Calculated distance to the site's neighbours and change in volume per atom of point defects in crystals that contain sulfur

Here you find 12 point defects in crystals that contain sulfur with their distance to the site's neighbours and change in volume per atom, each calculated with rVV10 in the unnamed code.

| crystal | crystal structure | defect | mean distance to neighbours (Å) | change in volume (%) |
|---|---|---|---|---|
| GaTlSeS | P-6m2 | Pb-doped, cell of 32 atoms | 3.0175 | 2.461 |
| NbMoS4 | P-6m2 | Re-doped, +3% biaxial strain in the (0001) plane, cell of 24 atoms | 2.4391 | -0.854 |
| NbS2 | P6_3/mmc | 25% P | 2.3878 | -0.299 |
| ZrPtTeS3 | P3m1 | V-doped, cell of 24 atoms | 2.5735 | -0.397 |
| TiSnSeS3 | P3m1 | In-doped, cell of 36 atoms | 2.7646 | 1.634 |
| Ge2SeS | Pm | 25% As | 2.5657 | -1.336 |
| Zr2Hf3Se7S3 | P3m1 | Cl-doped, cell of 45 atoms | 2.7554 | 0.054 |
| MoTeS | P3m1 | 8.33% N | 2.0602 | -1.173 |
| ZrHf3S8 | C2/m | 12.5% As | 2.7498 | 0.378 |
| Sn2SeS | Pmn2_1 | Br-doped, cell of 32 atoms | 3.0796 | 0.678 |
| WMoTe2S2 | P-6m2 | Br-doped, −1.6% biaxial strain in the (0001) plane, cell of 24 atoms | 2.7053 | 0.870 |
| HfPtSn2S8 | P3m1 | Br-doped, cell of 36 atoms | 2.9153 | 1.463 |

The change in volume per atom is largest for Pb-doped GaTlSeS, at 2.461 %, and smallest for Ge2SeS with 25% As, at -1.336 %. You can see a tendency for the change in volume per atom to be larger where the distance to the site's neighbours is larger. The tendency breaks for Br-doped Sn2SeS and In-doped TiSnSeS3. With 3.0796 Å against 2.7646 Å, the distance to the site's neighbours of Br-doped Sn2SeS is larger, yet its change in volume per atom (0.678 %) is smaller than that of In-doped TiSnSeS3 (1.634 %). Ge2SeS with 25% As and NbS2 with 25% P also break the trend: Ge2SeS with 25% As has the larger distance to the site's neighbours (2.5657 Å against 2.3878 Å), yet its change in volume per atom is smaller (-1.336 % against -0.299 %). The mean change in volume per atom is 1.258 % for the 3 crystals that contain tin and -0.033 % for the rest.